## Crystals that contain tungsten: Fermi velocity, volume per atom and density of states near the Fermi level

This table holds calculated Fermi velocity, volume per atom and density of states near the Fermi level for 9 crystals that contain tungsten. The calculations used r2SCAN and were run in the unnamed code.

```
crystal     structure  mean Fermi velocity (×10⁵ m/s)  volume per atom (Å³)  DOS within 0.2 eV of the Fermi level (states/eV per atom)
PdWSi    half-Heusler                            2.36                16.784                                                        1.7
Nb2W        CdI2 type                            4.86                17.140                                                        0.9
TaNbW2        Heusler                            6.83                16.799                                                        0.7
WMo3             P2/m                            7.69                15.712                                                        0.5
TaWSi            P3m1                            5.96                16.552                                                        0.5
CuW3       Cu3Au type                            6.73                14.813                                                        0.5
W2C         CdI2 type                            7.11                12.485                                                        0.5
Al2PtW         P4/mmm                            7.03                14.560                                                        0.4
NbWMo2           P2/m                            7.71                16.206                                                        0.4
```

- Where the volume per atom is larger, the density of states near the Fermi level is mostly higher too.
- Compare NbWMo2 with W2C. The volume per atom is 16.206 Å³ for NbWMo2 and 12.485 Å³ for W2C. The density of states near the Fermi level is 0.4 states/eV per atom for NbWMo2 and 0.5 states/eV per atom for W2C, so NbWMo2 has the lower density of states near the Fermi level despite its larger volume per atom.
- With 16.784 Å³ and 16.799 Å³, the volumes per atom of PdWSi and TaNbW2 nearly match. Their densities of states near the Fermi level, 1.7 states/eV per atom and 0.7 states/eV per atom, do not.
- Mean volume per atom: 16.715 Å³ for the 3 crystals that contain niobium, 15.151 Å³ for the rest.
- Nb2W has the largest volume per atom in the table, at 17.140 Å³. W2C has the smallest, at 12.485 Å³.